For 11 crystals of three elements, the formation energy and mean nearest-neighbour distance listed here were calculated with PET-OMat-S, using UPET.

```
crystal                     formation energy (eV/atom)  mean nearest-neighbour distance (Å)
Pb3Te2S (Cmmm)                                   -0.41                               3.1140
Si8Ge3Sn (P1)                                     0.04                               2.3950
Fe3NiP (Pm-3m)                                    0.46                               2.2355
Ti2ZnSn (Pmmm)                                   -0.25                               2.8263
MnAl2Cu (P4/mmm)                                 -0.27                               2.5960
GeSnSe2 (Cmc2_1)                                 -0.32                               2.6920
Ni2AsI (R3m)                                      0.11                               2.3288
GeSb2Se4 (I-4m2)                                 -0.15                               2.8191
SrCaN (P2/m)                                     -0.68                               2.4888
RbSnBr3 (cubic perovskite)                       -1.31                               3.1817
NbMnSi2 (P2_1)                                   -0.35                               2.4190
```

Of the crystals listed, Fe3NiP has the highest formation energy, 0.46 eV/atom, and RbSnBr3 the lowest, -1.31 eV/atom. Where the mean nearest-neighbour distance is larger, the formation energy is usually lower. An exception appears with Ti2ZnSn and SrCaN. Although Ti2ZnSn has the larger mean nearest-neighbour distance (2.8263 Å against 2.4888 Å), its formation energy of -0.25 eV/atom is higher than the -0.68 eV/atom of SrCaN. GeSb2Se4 and NbMnSi2 likewise run against the tendency, since GeSb2Se4 combines a larger mean nearest-neighbour distance (2.8191 Å versus 2.4190 Å for NbMnSi2) with a formation energy of -0.15 eV/atom, which is higher than the -0.35 eV/atom found for NbMnSi2.